The table lists the gap between filled and empty levels, distance to the site's neighbours and change in volume per atom of 7 scandium-doped crystals that contain nitrogen, all calculated with r2SCAN in VASP 6.6.1.

| crystal | crystal structure | defect | gap between filled and empty levels (eV) | mean distance to neighbours (Å) | change in volume (%) |
|---|---|---|---|---|---|
| Al2GaIn3N6 | P3m1 | Sc-doped, cell of 36 atoms | 0.8 | 2.0713 | -0.56 |
| Al5Ga3N8 | Pm | Sc-doped, cell of 32 atoms | 3.7 | 2.0690 | 2.12 |
| Sr2ZnN2 | I4/mmm | Sc-doped, cell of 25 atoms | 0.0 | 2.3790 | -4.27 |
| Al2GaN3 | Cm | Sc-doped, cell of 36 atoms | 3.8 | 2.0597 | 1.94 |
| AlN | zinc blende | Sc-doped, cell of 54 atoms | 3.9 | 2.0398 | 1.37 |
| Al2Ga3InN6 | Pm | Sc-doped, cell of 24 atoms | 1.9 | 2.0685 | 2.90 |
| GaN | wurtzite | Sc-doped, cell of 36 atoms | 2.5 | 2.0665 | 1.44 |

Taken over the whole table, a smaller gap between filled and empty levels is mostly found together with a larger distance to the site's neighbours. The tendency does not hold for Sc-doped Al5Ga3N8 and Sc-doped Al2Ga3InN6. Of the two, Sc-doped Al5Ga3N8 has the larger distance to the site's neighbours (2.0690 Å against 2.0685 Å), while its gap between filled and empty levels is larger: 3.7 eV against 1.9 eV.